Below, the table shows the net spin moments per atom of 10 crystals of three elements, as we calculate them with r2SCAN in the unnamed plane-wave code. We first relax all structures with PBE and then carry out the calculations on them. We obtain the mean atomic mass from the formula, not from the calculations.

\begin{tabular}{lrr}
\hline
crystal & net moment per atom (μB) & mean atomic mass (u) \\
\hline
CaMnSe2 (I4\_1/amd) & 0.00 & 63.24 \\
MnFeGe2 (P2\_1) & 1.08 & 64.01 \\
TiV3O8 (Cm) & 0.25 & 27.39 \\
Fe2CoPd (P4/mmm) & 2.07 & 69.26 \\
Fe7Co4Pd3 (P4/mmm) & 2.12 & 67.56 \\
NaMnO2 (C2/m) & 0.00 & 27.48 \\
Co2NiRu3 (P4/mmm) & 1.21 & 79.96 \\
TiTaO4 (P2\_1/c) & 0.17 & 48.80 \\
SrEuO2 (P4/mmm) & 1.75 & 67.89 \\
MnBiO3 (R3) & 0.20 & 62.38 \\
\hline
\end{tabular}

With a mean atomic mass of 63.24 u for CaMnSe2 and 64.01 u for MnFeGe2, the two crystals are almost equal in this respect, yet the net spin moment per atom is 0.00 μB for CaMnSe2 and 1.08 μB for MnFeGe2. Crystals with a higher mean atomic mass tend to have a larger net spin moment per atom as well. CaMnSe2 does not follow this trend. Its mean atomic mass is higher than that of TiV3O8 (63.24 u against 27.39 u), but its net spin moment per atom is smaller (0.00 μB against 0.25 μB). We find a further exception in Co2NiRu3 and Fe7Co4Pd3. Although Co2NiRu3 has the higher mean atomic mass (79.96 u for Co2NiRu3, 67.56 u for Fe7Co4Pd3), its net spin moment per atom of 1.21 μB is smaller than the 2.12 μB of Fe7Co4Pd3. If we split the table, the 3 crystals that contain cobalt reach a mean net spin moment per atom of 1.80 μB, and the rest reach 0.49 μB.